For 12 crystals of space group P4/mmm that contain hydrogen, the table gives the lattice parameter a and maximum zone-centre phonon frequency without LO shift. These values come from calculations with PBEsol, carried out in Quantum ESPRESSO.

| crystal | a (Å) | max. phonon at Γ, no LO shift (cm⁻¹) |
|---|---|---|
| AlH2F | 3.39 | 1954 |
| ScH2F | 3.87 | 1480 |
| BaSrH4 | 4.24 | 961 |
| GaH2F | 3.41 | 1741 |
| CsRbH2 | 3.62 | 717 |
| Rb4HCl3 | 4.57 | 534 |
| Na4H3F | 3.36 | 891 |
| MgAlHC | 3.02 | 897 |
| RbTlH2 | 3.37 | 707 |
| RbKH2 | 3.42 | 770 |
| InH2F | 3.76 | 1627 |
| YHF2 | 4.31 | 1359 |

We see no systematic link between the maximum zone-centre phonon frequency without LO shift and the lattice parameter a among these crystals. The lattice parameter a spans from 3.02 Å for MgAlHC up to 4.57 Å for Rb4HCl3.